Ran 10 crystals of 5 elements in UPET 0.3.1 with PET-OMAD-S. The table lists the resulting volume per atom, bulk modulus and density.

| crystal | volume per atom (Å³) | bulk modulus (GPa) | density (g/cm³) |
|---|---|---|---|
| YScAlGaN4 (P2/m) | 11.260 | 176.2 | 5.3 |
| ZrHfTi2Si4Ge4 (C222) | 15.763 | 122.5 | 6.7 |
| Sr3Ga3Si2GeH3 (R3) | 18.210 | 51.0 | 4.6 |
| Sr3Ga3SiGe2H3 (R3) | 18.378 | 49.8 | 4.9 |
| BaSr2Al3Ge3H3 (R3) | 19.431 | 49.4 | 4.4 |
| MgAl3InCdS8 (R3m) | 19.805 | 79.3 | 3.5 |
| ZnCu4HgSi2Se8 (C2) | 21.425 | 68.0 | 5.9 |
| Li2In4Bi2SeS3 (C2) | 27.445 | 34.6 | 5.4 |
| Cd3Pb9Te6SeS5 (Cm) | 28.048 | 48.8 | 7.9 |
| ZnCuAgSnTe4 (Aem2) | 29.720 | 46.6 | 6.0 |

Where the volume per atom is larger, the bulk modulus is mostly lower. Compare MgAl3InCdS8 and Sr3Ga3Si2GeH3. MgAl3InCdS8 has the larger volume per atom, 19.805 Å³ against 18.210 Å³. But its bulk modulus is higher, 79.3 GPa against 51.0 GPa.

Same for ZnCu4HgSi2Se8 and Sr3Ga3SiGe2H3. ZnCu4HgSi2Se8 has the larger volume per atom, 21.425 Å³ against 18.378 Å³. Its bulk modulus of 68.0 GPa is still higher than the 49.8 GPa of Sr3Ga3SiGe2H3. Mean bulk modulus for the 3 crystals that contain aluminium: 101.6 GPa. For the rest: 60.2 GPa. YScAlGaN4 has the highest bulk modulus in the table, 176.2 GPa. Li2In4Bi2SeS3 has the lowest, 34.6 GPa.